## Table of lattice parameter a and formation energy: crystals of space group P6/mmm that contain zinc

For 7 crystals of space group P6/mmm that contain zinc, the lattice parameter a and formation energy were calculated with PBE, using Quantum ESPRESSO. The values are collected below.

```
crystal,a (Å),formation energy (eV/atom)
Cs2Zn3SeN2,6.335,-0.175
Cs2Zn3TeN2,6.407,-0.165
Cs2Zn3SN2,6.302,-0.137
Li2Zn,4.514,-0.136
Cs2Zn3N2O,6.261,0.024
ZnCo,4.883,0.110
Zn2Bi,4.391,0.154
```

As a tendency, the crystals with the higher formation energies are those with the smaller lattice parameters a, with some exceptions. Compare Cs2Zn3TeN2 and Cs2Zn3SeN2: the formation energy is -0.165 eV/atom for Cs2Zn3TeN2 and -0.175 eV/atom for Cs2Zn3SeN2, while the lattice parameter a is 6.407 Å and 6.335 Å. So here the higher formation energy goes with the larger lattice parameter a.